Here we give the defect formation energy and gap between filled and empty levels of 8 point defects in crystals that contain selenium. The values come from PBE calculations in GPAW.

```
crystal      crystal structure                                                                     defect  defect formation energy (eV)  gap between filled and empty levels (eV)
Cd2SeS                   P-4m2                                         S-on-Se antisite, cell of 32 atoms                           0.0                                       0.7
Zn2SeS                   P-4m2  Se-on-S antisite, +3% biaxial strain in the (001) plane, cell of 32 atoms                           0.2                                       1.3
InCuSe2                   P3m1                                           H interstitial, cell of 37 atoms                           0.6                                       0.0
BiSb3Te3Se3                 P1                         Sb-on-Te antisite (next to 3 Sb), cell of 30 atoms                           0.7                                       0.0
SnSe2                        –                                 Sn-on-Se antisite, sheet, cell of 36 atoms                           1.8                                       0.3
Zn4TeSeS2                   Pm                                        Zn-on-Te antisite, cell of 32 atoms                           2.8                                       0.7
MgCdSeS                    R3m                                                S vacancy, cell of 27 atoms                           3.1                                       1.7
WSeS                         –                                         W vacancy, sheet, cell of 35 atoms                           5.7                                       0.2
```

The defect formation energy is highest for the W vacancy in WSeS (5.7 eV) and lowest for the S-on-Se antisite in Cd2SeS (0.0 eV). For these crystals, the defect formation energy and the gap between filled and empty levels do not seem to be related.

The defects are neutral. Their energies are for atoms exchanged with the pure elements.